Using GPAW and LDA, we calculated the band gaps for 16 crystals that contain sulfur, and the table shows the results. Before these calculations, the structures had been relaxed with r2SCAN. One property here is not a result of the calculations at all: the mean atomic mass follows from the formula alone.

<table>
<tr><th>crystal</th><th>band gap (eV)</th><th>mean atomic mass (u)</th></tr>
<tr><td>Hg3Pb3Se4S2 (P4mm)</td><td>0.00</td><td>133.6</td></tr>
<tr><td>Pb4SeS3 (C2/m)</td><td>0.25</td><td>125.5</td></tr>
<tr><td>TaPbS2 (P6_3/mmc)</td><td>0.00</td><td>113.1</td></tr>
<tr><td>Cs4SeS (R-3m)</td><td>1.60</td><td>107.1</td></tr>
<tr><td>HfCu2HgSeS3 (Cm)</td><td>0.48</td><td>85.2</td></tr>
<tr><td>AlAgTeS (C2)</td><td>0.89</td><td>73.6</td></tr>
<tr><td>Sn2SeS3 (R-3m)</td><td>0.61</td><td>68.8</td></tr>
<tr><td>In2CdS4 (spinel)</td><td>0.88</td><td>67.2</td></tr>
<tr><td>Zn3Se2S (Immm)</td><td>0.00</td><td>64.4</td></tr>
<tr><td>NbS (WC type)</td><td>0.00</td><td>62.5</td></tr>
<tr><td>MnAlSbS (R3m)</td><td>0.00</td><td>58.9</td></tr>
<tr><td>MgZn2Se2S (P3m1)</td><td>0.00</td><td>57.5</td></tr>
<tr><td>Mg2BeCd2HgS6 (Pm)</td><td>1.44</td><td>56.3</td></tr>
<tr><td>K2Ga2TeSO2 (Pmm2)</td><td>0.00</td><td>51.2</td></tr>
<tr><td>Al2Se2S (Cm)</td><td>1.27</td><td>48.8</td></tr>
<tr><td>Be4SO3 (P-43m)</td><td>2.90</td><td>14.5</td></tr>
</table>

In this set, the band gap does not follow the mean atomic mass in any obvious way.